### Films with (100) faces: mean nearest-neighbour distance and net spin moment per atom

Below are mean nearest-neighbour distance and net spin moment per atom of 7 films with (100) faces. All values were calculated with PBE in the unnamed plane-wave code.

| crystal | crystal structure | film | mean nearest-neighbour distance (Å) | net moment per atom (μB) |
|---|---|---|---|---|
| AlFe6AsN2(100) | I-42m | 5.2 Å | 1.9252 | 1.0 |
| GdPd2P2(100) | I4/mmm | 4.1 Å | 2.4801 | 1.4 |
| Fe2Co3Ru(100) | – | 8 Å, Ru at the surface | 2.4228 | 2.1 |
| VTeO(100) | Cmmm | 12.8 Å | 2.1238 | 0.4 |
| TiVO4(100) | Pmn2_1 | 4.4 Å | 1.7660 | 0.2 |
| Mn2SiGe(100) | P2_1 | 9.2 Å | 2.3716 | 0.8 |
| Mn2AlB2(100) | Cmmm | 7.2 Å | 2.0096 | 0.6 |

GdPd2P2(100) has the largest mean nearest-neighbour distance at 2.4801 Å. TiVO4(100) has the smallest mean nearest-neighbour distance at 1.7660 Å. A larger mean nearest-neighbour distance generally goes with a larger net spin moment per atom here, though not in every case. Compare VTeO(100) and AlFe6AsN2(100). VTeO(100) has a larger mean nearest-neighbour distance (2.1238 Å vs 1.9252 Å), but its net spin moment per atom is smaller: 0.4 μB vs 1.0 μB.